For 12 crystals of space group R-3m that contain phosphorus, we calculated the density of states near the Fermi level and formation energy with PBEsol as implemented in Quantum ESPRESSO 7.5. The mean atomic mass in the table is not a result of the calculations. It follows directly from the chemical formula.

```
crystal    DOS within 0.2 eV of the Fermi level (states/eV per atom)  mean atomic mass (u)  formation energy (eV/atom)
Zr5P3C2                                                         0.27                    57                      -1.193
Zr2Hf2PC3                                                       0.16                    76                      -1.068
Co2PF                                                           0.68                    42                      -0.583
Mn2PF                                                           0.67                    40                      -0.580
Cu2PF                                                           0.33                    44                      -0.472
Al2AsP                                                          0.32                    40                      -0.298
Mn2PCl                                                          0.61                    44                      -0.280
Mn2PBr                                                          0.64                    55                      -0.245
MgGeP2                                                          0.48                    40                      -0.136
NbAuP2                                                          0.42                    88                      -0.127
In2SbP                                                          0.47                    96                      -0.012
Zn6AsP3                                                         0.16                    56                       0.029
```

Zn6AsP3 shows the highest formation energy, 0.029 eV/atom. At the other end, Zr5P3C2 has the lowest formation energy, -1.193 eV/atom. The data give no clear sign that the mean atomic mass depends on the formation energy. In the series Mn2PF -0.580 eV/atom, Mn2PCl -0.280 eV/atom, Mn2PBr -0.245 eV/atom, one element moves down a group of the periodic table, and the formation energy rises at each step.